**Change in volume per atom and distance to the site's neighbours for a set of point defects in crystals that contain indium**

Below you will find 8 point defects in crystals that contain indium with their change in volume per atom and distance to the site's neighbours, all of them computed with rVV10 in the unnamed code.

| crystal | crystal structure | defect | change in volume (%) | mean distance to neighbours (Å) |
|---|---|---|---|---|
| InCl | Cmcm | 25% Cd | -6.4 | 2.997 |
| InSiTe3 | P-31m | Bi-doped, cell of 30 atoms | -0.5 | 2.707 |
| InSe | P6_3/mmc | Be-doped, cell of 32 atoms | -1.0 | 2.510 |
| Ga3InSe4 | P3m1 | Si-doped, cell of 32 atoms | -0.9 | 2.422 |
| GaInSeS | P-6m2 | 12.5% Pb | 2.9 | 2.817 |
| In3Te4 | R-3m | P-doped, cell of 28 atoms | -1.8 | 2.612 |
| ScInTe3 | Cmc2_1 | Bi-doped, cell of 30 atoms | -0.5 | 2.987 |
| In2SeS | R3m | P-doped, cell of 32 atoms | -0.1 | 2.553 |

In this table, the distance to the site's neighbours and the change in volume per atom are not related in any clear way. Of all the crystals here, InCl with 25% Cd has the largest distance to the site's neighbours (2.997 Å), while Si-doped Ga3InSe4 has the smallest (2.422 Å). InCl with 25% Cd and Bi-doped ScInTe3 are a useful pair here: almost the same distance to the site's neighbours (2.997 Å versus 2.987 Å), but a clearly different change in volume per atom (-6.4 % versus -0.5 %).